### Computed density, mean nearest-neighbour distance and formation energy for a set of crystals of space group P6_3mc that contain sulfur

Listed below are 9 crystals of space group P6_3mc that contain sulfur, each with its density, mean nearest-neighbour distance and formation energy as calculated with PET-OMat-S in UPET 0.3.1.

| crystal | density (g/cm³) | mean nearest-neighbour distance (Å) | formation energy (eV/atom) |
|---|---|---|---|
| HgS | 7.2 | 2.60 | -0.1235 |
| CdPbSeS | 6.0 | 2.70 | -0.4995 |
| PbS | 7.1 | 2.87 | -0.5045 |
| ZnPbS2 | 5.2 | 2.49 | -0.5319 |
| Cd2SeS | 5.0 | 2.60 | -0.6294 |
| CdS | 4.6 | 2.57 | -0.6476 |
| ZnS | 4.0 | 2.36 | -0.8195 |
| Na6ZnSe3S | 2.9 | 2.68 | -1.0297 |
| K6ZnS4 | 2.2 | 2.84 | -1.0809 |

- Broadly, the formation energy and the density move in the same direction: the higher the one, the higher the other, with some exceptions.
- For CdPbSeS, the formation energy of -0.4995 eV/atom exceeds the -0.5045 eV/atom of PbS, yet its density is lower, 6.0 g/cm³ against 7.1 g/cm³, contrary to the trend.
- Across the table, the formation energy is highest for HgS (-0.1235 eV/atom) and lowest for K6ZnS4 (-1.0809 eV/atom).